Computed minimum direct gap and ionisation energy for a set of films that contain fluorine

What follows is a table of 8 films that contain fluorine together with their minimum direct gap and ionisation energy, each value calculated with PBE0@PBE in GPAW. Structural relaxation was carried out earlier with r2SCAN, and the relaxed structures served as input for these calculations.

```
crystal       crystal structure    film  minimum direct gap (eV)  ionisation energy (eV)
BaCdAsF(100)             P4/nmm   4.4 Å                      2.1                    4.39
SrBrF(100)               P4/nmm  10.4 Å                      6.0                    7.06
BaClF(100)               P4/nmm  10.9 Å                      6.8                    7.43
Cs3AlF6(110)              Fm-3m   6.5 Å                      7.5                    8.36
Cs2PtF6(110)              Fm-3m   9.5 Å                      5.4                    8.51
KHF2(100)                I4/mcm   5.6 Å                      9.8                   10.67
ZnF2(110)                rutile   6.8 Å                      6.7                   10.87
BeF2(0001)               P3_121  12.2 Å                     10.2                   11.95
```

Among all entries, BeF2(0001) shows the highest ionisation energy and BaCdAsF(100) the lowest ionisation energy, with values of 11.95 eV and 4.39 eV respectively. As a broad tendency, the crystals with a higher ionisation energy are also the ones with a larger minimum direct gap, though not in every case. Not every pair fits the tendency. The ionisation energy of Cs2PtF6(110) (8.51 eV) is higher than that of BaClF(100) (7.43 eV), but the minimum direct gap of Cs2PtF6(110), 5.4 eV, is smaller than the 6.8 eV found for BaClF(100).